### Calculation results for films that contain oxygen, ionisation energy, electron affinity, band gap and mean nearest-neighbour distance

Below are 8 films that contain oxygen. For each, the ionisation energy, electron affinity, band gap and mean nearest-neighbour distance were calculated. The calculations used PBEsol in the unnamed code.

| crystal | crystal structure | film | ionisation energy (eV) | electron affinity (eV) | band gap (eV) | mean nearest-neighbour distance (Å) |
|---|---|---|---|---|---|---|
| ThZrTiO6(010) | Cm | 7.8 Å | 6.1 | 2.879 | 3.2 | 1.949 |
| RbReO4(001) | I4_1/a | 16.2 Å | 7.6 | 3.270 | 4.3 | 1.929 |
| AmRbO2F2(11-20) | R-3m | 4.2 Å | 3.6 | 3.360 | 0.2 | 2.138 |
| Mg2ZnCdO4(11-20) | P3m1 | 8.3 Å | 5.6 | 4.133 | 1.5 | 1.954 |
| SrSnO3(001) | Pnma | 11.4 Å | 6.0 | 4.592 | 1.4 | 2.118 |
| Si6SeO11(10-11) | – | 14 Å, Se at the surface | 6.1 | 4.712 | 1.4 | 1.671 |
| SiO2(10-11) | – | 14 Å, O at the surface | 7.0 | 4.748 | 2.2 | 1.597 |
| Si6SO11(10-11) | – | 14 Å, S at the surface | 6.5 | 5.224 | 1.2 | 1.646 |

The ionisation energy tends to fall as the mean nearest-neighbour distance rises. It is mostly lower where the mean nearest-neighbour distance is larger. RbReO4(001) and Si6SO11(10-11) break the tendency. With 1.929 Å, the mean nearest-neighbour distance of RbReO4(001) is larger than the 1.646 Å of Si6SO11(10-11). Its ionisation energy, 7.6 eV, is higher than the 6.5 eV of Si6SO11(10-11). Compare AmRbO2F2(11-20) and SrSnO3(001). Their mean nearest-neighbour distance is close, at 2.138 Å and 2.118 Å. Their ionisation energy is far apart, at 3.6 eV and 6.0 eV.